Listed here are 10 crystals that contain aluminium together with their minimum direct gaps, which were computed with PBE using GPAW 26.7.0. The mean atomic mass listed in the table is not a result of the calculations but follows directly from the chemical formula.

```json
[
  {"crystal": "AlB5N6", "structure": "R3", "minimum direct gap (eV)": 5.645, "mean atomic mass (u)": 14},
  {"crystal": "Mg2VAlO6", "structure": "Cc", "minimum direct gap (eV)": 3.027, "mean atomic mass (u)": 22},
  {"crystal": "Ca4Al6O13", "structure": "I-43m", "minimum direct gap (eV)": 3.982, "mean atomic mass (u)": 23},
  {"crystal": "Al2GaN3", "structure": "I4/mmm", "minimum direct gap (eV)": 3.134, "mean atomic mass (u)": 28},
  {"crystal": "Al2CdGeO6", "structure": "R3", "minimum direct gap (eV)": 2.592, "mean atomic mass (u)": 33},
  {"crystal": "LaYAl2O6", "structure": "R32", "minimum direct gap (eV)": 4.630, "mean atomic mass (u)": 38},
  {"crystal": "AlInO3", "structure": "Cm", "minimum direct gap (eV)": 2.033, "mean atomic mass (u)": 38},
  {"crystal": "TaAlO4", "structure": "R-3m", "minimum direct gap (eV)": 1.799, "mean atomic mass (u)": 45},
  {"crystal": "AlIn3N4", "structure": "C2/m", "minimum direct gap (eV)": 0.758, "mean atomic mass (u)": 53},
  {"crystal": "Al4SbAs3", "structure": "I-42m", "minimum direct gap (eV)": 1.117, "mean atomic mass (u)": 57}
]
```

Among the entries, AlB5N6 has the largest minimum direct gap at 5.645 eV, while AlIn3N4 has the smallest, at 0.758 eV. In general, a larger minimum direct gap goes along with a lower mean atomic mass in this set. This is not without exceptions. LaYAl2O6, whose minimum direct gap of 4.630 eV is larger than that of Mg2VAlO6 (3.027 eV), has a mean atomic mass of 38 u, which is higher than the 22 u of Mg2VAlO6.